The table lists the band gap, volume per atom, effective hole mass and density of 10 crystals that contain oxygen, calculated with PBEsol in the unnamed plane-wave code. With PBEsol, calculated band gaps tend to come out smaller than those measured. Calculations of this kind do not show whether all of these crystals can be made, and some exist only on paper.

```
crystal	structure	band gap (eV)	volume per atom (Å³)	hole mass (mₑ)	density (g/cm³)
Th4SeS3O4	I4mm	0.82	17.63	0.386	9.160
ZrTiPb2O6	I4/m	2.06	12.96	0.645	8.320
Zn4Cd3SnO8	Cm	0.67	13.72	0.993	6.397
SnPbB2O6	R-3	3.26	12.09	1.807	6.091
Si3Sn9O16	C222	1.09	14.27	1.537	5.854
TaNb3Ga4O16	I-42m	1.83	12.16	1.238	5.657
CdHBrO	P6_3mc	1.55	16.00	1.052	5.433
CaCdSi2O6	C2/c	3.53	12.15	2.215	4.162
CaLi2SiO4	I-42m	5.36	10.16	2.120	2.983
MgZnSi2O6	I222	3.95	14.06	2.573	2.855
```

Where the density is higher, the effective hole mass is mostly smaller. The tendency does not hold for SnPbB2O6 and CdHBrO. Although SnPbB2O6 has the higher density of the two (6.091 g/cm³, 5.433 g/cm³), its effective hole mass of 1.807 mₑ is larger than the 1.052 mₑ of CdHBrO. The 4 crystals that contain silicon have a mean density of 3.963 g/cm³. The others average 6.843 g/cm³.